Results for crystals of four elements: minimum direct gaps

We calculated the minimum direct gaps of 14 crystals of four elements with r2SCAN, using the unnamed plane-wave code, and collected the results in this table. The structures used here come from an earlier relaxation with PBE. No calculation is needed for the mean atomic mass, since the formula fixes it.

```
crystal     structure  mean atomic mass (u)  minimum direct gap (eV)
NaCaAsO4         Pnma                    29                    4.268
ScAlGaN3         C2/c                    31                    2.701
Sc2GaInO6          Cm                    37                    3.738
Sr2MgMoO6       Fm-3m                    39                    2.434
Ca2ScTaO6        I4/m                    40                    4.132
ZrHfTi2O8          Pm                    41                    3.874
Li2TaSbO6         R-3                    41                    3.836
BaSrTi2O6        Amm2                    42                    2.518
Sr2MgWO6        Fm-3m                    48                    3.297
ScCd2SbO6       Fm-3m                    49                    0.238
Mg2ZrHfS6          R3                    51                    2.362
RbKLu2S4         C2/m                    75                    2.825
Cd7HgSe2S6         Cm                    84                    1.034
ScTlTeSe          R3m                   114                    1.145
```

At 4.268 eV, the minimum direct gap of NaCaAsO4 is the largest minimum direct gap here. The smallest minimum direct gap is that of ScCd2SbO6, at 0.238 eV. On the whole, a larger minimum direct gap goes along with a lower mean atomic mass in this table.

Compare ZrHfTi2O8 with ScAlGaN3. Although the minimum direct gap of ZrHfTi2O8 is larger (3.874 eV against 2.701 eV), its mean atomic mass is higher, at 41 u against 31 u. Sr2MgWO6 breaks the pattern too when set against Sr2MgMoO6. Its minimum direct gap is larger (3.297 eV compared with 2.434 eV), but the mean atomic mass of Sr2MgWO6 (48 u) is higher than that of Sr2MgMoO6 (39 u). On average, the minimum direct gap is 3.148 eV for the 9 crystals that contain oxygen and 2.013 eV for the rest.